The rows hold 9 crystals of space group Pmn2_1. Their densities of states near the Fermi level are calculated values, obtained with r2SCAN in GPAW 26.7.0. The structures were relaxed beforehand with PBE. The mean atomic mass was not computed. It is read off the chemical formula.

```
crystal	DOS within 0.2 eV of the Fermi level (states/eV per atom)	mean atomic mass (u)
PdPtSi2	0.23	89
PdPtSiGe	0.23	101
ZrTiGe2	0.27	71
HfPtGe2	0.36	130
ZnAuGe2	0.38	102
CoNiB2	0.42	35
CoCuGe2	0.43	67
FeCoB2	0.45	34
Ga2CoCu	0.46	65
```

In mean atomic mass, PdPtSiGe and ZnAuGe2 are close, at 101 u and 102 u. In density of states near the Fermi level they are far apart, at 0.23 states/eV per atom and 0.38 states/eV per atom. Mean atomic mass and density of states near the Fermi level run in opposite directions, as a rule. A higher mean atomic mass mostly comes with a lower density of states near the Fermi level.

Exceptions exist. Take HfPtGe2: its mean atomic mass, 130 u, is higher than that of PdPtSi2, 89 u. Yet its density of states near the Fermi level, 0.36 states/eV per atom, is higher than that of PdPtSi2, 0.23 states/eV per atom. Split the table. The 4 crystals that contain cobalt average 0.44 states/eV per atom in density of states near the Fermi level, the remaining ones 0.29 states/eV per atom.